## Computed distance to the site's neighbours, substitution energy and change in volume per atom for germanium-doped crystals that contain selenium

The table below lists the distance to the site's neighbours, substitution energy and change in volume per atom of 8 germanium-doped crystals that contain selenium, all calculated with r2SCAN+D3(BJ) in the unnamed plane-wave code.

```
crystal      crystal structure                      defect  mean distance to neighbours (Å)  substitution energy (eV)  change in volume (%)
AlGa7Se5S3                P3m1  Ge-doped, cell of 48 atoms                             2.47                       2.1                 0.397
Ga2AgAsSe2               I-4m2  Ge-doped, cell of 30 atoms                             2.51                       1.7                 0.935
WSe2                  P6_3/mmc  Ge-doped, cell of 54 atoms                             2.56                       4.2                 0.998
GaIn2Se3                    P1  Ge-doped, cell of 36 atoms                             2.58                       1.8                 0.324
GaIn3Se3S                 P3m1  Ge-doped, cell of 32 atoms                             2.61                       1.7                 0.720
GaIn3Te2Se2               P3m1  Ge-doped, cell of 32 atoms                             2.73                       1.5                −0.632
InBi3Se6                    Cm  Ge-doped, cell of 30 atoms                             2.85                       0.9                −1.483
Bi4Se3                    R-3m  Ge-doped, cell of 28 atoms                             2.93                       0.5                −1.511
```

Crystals with a higher substitution energy tend to have a smaller distance to the site's neighbours, though there are exceptions. Exceptions exist. Take Ge-doped GaIn2Se3: its substitution energy, 1.8 eV, is higher than that of Ge-doped Ga2AgAsSe2, 1.7 eV. Yet its distance to the site's neighbours, 2.58 Å, is larger than that of Ge-doped Ga2AgAsSe2, 2.51 Å. The highest substitution energy in the table belongs to Ge-doped WSe2 (4.2 eV). The lowest substitution energy belongs to Ge-doped Bi4Se3 (0.5 eV).

For the defects, charge is zero, and energies are for exchanging atoms with the pure elements.